The lattice parameter a and band gap reported here for 6 crystals of space group Fm-3m are calculated values. They were obtained with SIESTA, using PW91. Unlike the other columns, the mean atomic mass needs no calculation. The formula gives it.

| crystal | a (Å) | band gap (eV) | mean atomic mass (u) |
|---|---|---|---|
| Li3P | 6.00 | 1.474 | 13 |
| CuW3 | 6.26 | 0.000 | 154 |
| Na3P | 7.01 | 0.546 | 25 |
| BaSrTi2O6 | 7.97 | 1.754 | 42 |
| BaSrHf2O6 | 8.34 | 3.585 | 68 |
| BaSrZr2O6 | 8.40 | 3.139 | 50 |

Which crystal has the largest band gap? It is BaSrHf2O6, at 3.585 eV. The smallest belongs to CuW3, at 0.000 eV. The lattice parameter a and the band gap tend to rise together in this table. A crystal with a larger lattice parameter a will most often have a larger band gap. A few may break the pattern.

Here is a case that breaks the rule. CuW3 has a lattice parameter a of 6.26 Å, Li3P one of 6.00 Å. So the lattice parameter a is larger for CuW3. Its band gap is 0.000 eV, though, and that is smaller than 1.474 eV for Li3P. Now follow one group of the periodic table: BaSrTi2O6 1.754 eV, BaSrZr2O6 3.139 eV, BaSrHf2O6 3.585 eV. Only one element changes, moving down the group. The band gap rises at each step.